Crystals that contain niobium and their calculated elastic constant C12 and density of states near the Fermi level

Table 1 gives calculated values of elastic constant C12 and density of states near the Fermi level for 7 crystals that contain niobium. The calculations used r2SCAN+D3(BJ) and were run in the unnamed code.

```
crystal,structure,C12 (GPa),DOS within 0.2 eV of the Fermi level (states/eV per atom)
TiNbCN,P4/mmm,200.93,0.37
NbTe2,P6_3/mmc,28.56,0.98
TiNbAsC,P4/mmm,163.50,0.53
NbMoS4,P-6m2,66.21,0.45
TaNbC2,P4/mmm,237.70,0.32
NbSe2,P6_3/mmc,52.63,0.93
NbS2,P6_3/mmc,71.58,0.89
```

Of the crystals listed, TaNbC2 has the highest elastic constant C12, at 237.70 GPa. The lowest elastic constant C12 belongs to NbTe2, at 28.56 GPa. Crystals with a higher elastic constant C12 tend to have a lower density of states near the Fermi level. TiNbAsC runs against this tendency when compared with NbMoS4. Its elastic constant C12 is higher, with 163.50 GPa as opposed to 66.21 GPa. Its density of states near the Fermi level, however, is higher, with 0.53 states/eV per atom as opposed to 0.45 states/eV per atom. A mean elastic constant C12 of 200.71 GPa is found for the 3 crystals that contain carbon. The other crystals give a mean of 54.74 GPa.